For 12 crystals of four elements, the table gives the formation energy and band gap. These are calculated values, obtained with PBEsol in Quantum ESPRESSO. The mean atomic mass is not a result of the calculations. It follows directly from the formula.

```
crystal      structure  formation energy (eV/atom)  band gap (eV)  mean atomic mass (u)
Sr3ZrHf2O9       P-3m1                       −3.41           3.57                  57.0
KLiTa2O6            C2                       −2.69           4.26                  50.4
AlInCu2O4         R-3m                       −1.55           0.72                  41.6
Li3Ag3BrCl5       P3m1                       −1.14           1.41                  50.1
K4Ta3NbS12         R3m                       −1.03           0.21                  58.8
Ta2Nb2AsP3          Cm                       −0.96           0.00                  89.4
Ca3Ag3As2P       P-62c                       −0.81           0.00                  69.4
ZrTaW2N4          R-3m                       −0.75           0.00                  87.0
BaSrFeH6         F-43m                       −0.55           1.06                  31.9
Zn3Hg5Se7S         R3m                       −0.34           0.00                 111.5
AlGa2In2As5         Cm                       −0.28           0.23                  77.1
ZnCdAsI            R3m                       −0.23           0.00                  94.9
```

The 3 crystals that contain oxygen have a mean band gap of 2.85 eV, and the others one of 0.32 eV. In general, crystals with a larger band gap have a lower mean atomic mass, although the relation is only approximate. The trend does not hold for Sr3ZrHf2O9 and AlInCu2O4. With 3.57 eV against 0.72 eV, Sr3ZrHf2O9 has the larger band gap, and still its mean atomic mass, at 57.0 u, is higher than that of AlInCu2O4, at 41.6 u.